### Crystals that contain nitrogen: volume per atom, elastic constant C11 and formation energy

The table below gives the volume per atom, elastic constant C11 and formation energy of 9 crystals that contain nitrogen, calculated with SevenNet-0+D3(BJ) in SevenNet. Mean atomic masses are derived from the formulas and are not outputs of the calculations.

| crystal | structure | mean atomic mass (u) | volume per atom (Å³) | C11 (GPa) | formation energy (eV/atom) |
|---|---|---|---|---|---|
| SrTaNO2 | P4mm | 62.9 | 13.36 | 361.31 | -2.48 |
| BaTaNO2 | P4mm | 72.9 | 14.11 | 340.63 | -2.45 |
| Ca2NF | P-3m1 | 28.3 | 15.50 | 139.86 | -2.12 |
| Ti2N2O | I4/mmm | 27.9 | 14.13 | 188.87 | -1.96 |
| YScN2 | P4/mmm | 40.5 | 13.00 | 330.62 | -1.93 |
| YScGaN3 | P3m1 | 40.9 | 11.75 | 297.28 | -1.33 |
| YAl2GaN4 | P-42m | 33.6 | 12.57 | 210.65 | -1.14 |
| Ga5In2N7 | I-4m2 | 48.3 | 12.62 | 284.60 | -0.41 |
| ZnGeN2 | R3m | 41.5 | 11.67 | 265.95 | -0.16 |

The elastic constant C11 is highest for SrTaNO2 and lowest for Ca2NF, with values of 361.31 GPa and 139.86 GPa. As a rule, the elastic constant C11 is higher where the mean atomic mass is higher, though the trend is not strict. The trend does not hold for Ga5In2N7 and YScN2. Although Ga5In2N7 has a higher mean atomic mass (48.3 u versus 40.5 u), its elastic constant C11 is lower, at 284.60 GPa compared with 330.62 GPa.